# Calculated minimum direct gap, maximum zone-centre phonon frequency without LO shift and volume per atom for crystals of four elements

I used the unnamed code with HSEsol to calculate the minimum direct gap, maximum zone-centre phonon frequency without LO shift and volume per atom of the 6 crystals of four elements in this table.

\begin{tabular}{lrrrr}
\hline
crystal & structure & minimum direct gap (eV) & max. phonon at Γ, no LO shift (cm⁻¹) & volume per atom (Å³) \\
\hline
NaGa2AgTe4 & I-4 & 1.627 & 214 & 31.429 \\
LiAl2AgTe4 & I-4 & 2.764 & 338 & 29.422 \\
LiGaSeS & I2\_12\_12\_1 & 3.688 & 375 & 21.033 \\
LiAl2AgSe4 & I-4 & 3.152 & 376 & 23.291 \\
LiAl2AgS4 & I-4 & 4.099 & 451 & 20.045 \\
CuBC4N4 & P-43m & 5.029 & 2379 & 15.638 \\
\hline
\end{tabular}

Ranking the entries by minimum direct gap gives precisely the ranking by volume per atom in reverse. NaGa2AgTe4 has the largest volume per atom in the table, 31.429 Å³, and CuBC4N4 has the smallest volume per atom, 15.638 Å³.